**Debye temperature and band gap of crystals of two elements**

The table lists Debye temperature and band gap for 9 crystals of two elements. All values were calculated with rev-vdW-DF2 in CP2K.

| crystal | elastic Debye temperature (K) | band gap (eV) |
|---|---|---|
| TiB2 (P6/mmm) | 1209 | 0.000 |
| BP (zinc blende) | 1064 | 1.302 |
| Al2Cu (antifluorite) | 480 | 0.000 |
| MgAl (R-3m) | 408 | 0.000 |
| SiSn (zinc blende) | 315 | 0.455 |
| GeS (R3m) | 314 | 0.527 |
| B2Te5 (I4/m) | 229 | 0.657 |
| InSb (zinc blende) | 180 | 0.000 |
| CuCl (zinc blende) | 156 | 0.305 |

For the 3 crystals that contain boron, the band gap averages 0.653 eV. For the remaining crystals it averages 0.214 eV. Sorting by Debye temperature gives no clear order in the band gap.